### Values of band gap and transverse speed of sound in crystals that contain indium

This entry gives the calculated band gap and transverse speed of sound for 18 crystals that contain indium, obtained with PBEsol in the unnamed plane-wave code.

```
crystal,structure,band gap (eV),transverse speed of sound (km/s)
Y2GaInO6,P-6m2,2.30,3.338
InBiS3,R3c,1.32,1.667
Al5InP6,Pmm2,1.27,3.894
Ga2InN3,Imm2,0.69,3.587
In2S3,R-3c,0.45,2.262
In2FeS4,spinel,0.00,2.627
AlGa2In3Sb6,C222,0.00,2.104
GaIn2As3,Imm2,0.00,2.357
In3SbP2,I-4m2,0.00,2.245
AlGaIn2Se6,R3,0.00,1.941
In5Sb2P3,Imm2,0.00,2.244
Ti4InGeC2,P-6m2,0.00,4.287
GaInAs2,R3m,0.00,2.430
In3SbAs2,Cmc2_1,0.00,2.026
Ga2InSb3,C222,0.00,2.135
NbMnInCo,F-43m,0.00,3.103
In3Ru2Pb,Pmna,0.00,2.339
In2TeSe,P4/mmm,0.00,1.884
```

The transverse speed of sound ranges from 1.667 km/s for InBiS3 to 4.287 km/s for Ti4InGeC2. No clear pattern connects the transverse speeds of sound in this table with the band gaps.